# Crystals that contain cadmium and their calculated maximum atomic spin moment and band gap

Calculated values of the maximum atomic spin moment and band gap are reported for 12 crystals that contain cadmium. The unnamed code was used throughout, with HSE06 as the method. The structures used here were obtained from a preceding relaxation with PBE. The values of the mean atomic mass follow from the formula of each crystal and are not computed quantities.

| crystal | structure | mean atomic mass (u) | max. spin moment of an atom (μB) | band gap (eV) |
|---|---|---|---|---|
| Cs2CdMoF6 | Fm-3m | 58.8 | 1.2 | 0.00 |
| CdNi3Ge4O8 | Pm | 44.2 | 1.7 | 0.00 |
| V2MnCdO7 | C2 | 34.7 | 4.1 | 2.36 |
| CdCuSn2O6 | R3 | 50.9 | 0.7 | 0.00 |
| CdCuF4 | I4/mcm | 42.0 | 0.8 | 5.00 |
| CdCu2SnO4 | P-3m1 | 52.8 | 0.2 | 0.00 |
| ZnCdCu2F8 | I422 | 38.1 | 0.8 | 5.03 |
| MnCdSe2 | I4_1/amd | 81.3 | 4.5 | 0.59 |
| Eu3CdO4 | Pm-3m | 79.0 | 6.7 | 0.00 |
| CdCu3O4 | P3m1 | 45.9 | 0.8 | 0.00 |
| Cr2CdS4 | spinel | 49.2 | 2.9 | 1.82 |
| CrAlCdS4 | Imma | 45.7 | 2.9 | 2.22 |

For the crystals in the table, the maximum atomic spin moment gives no clear indication of the mean atomic mass.

Calculations of this kind do not establish whether all of these crystals can be made, and some of them exist only on paper.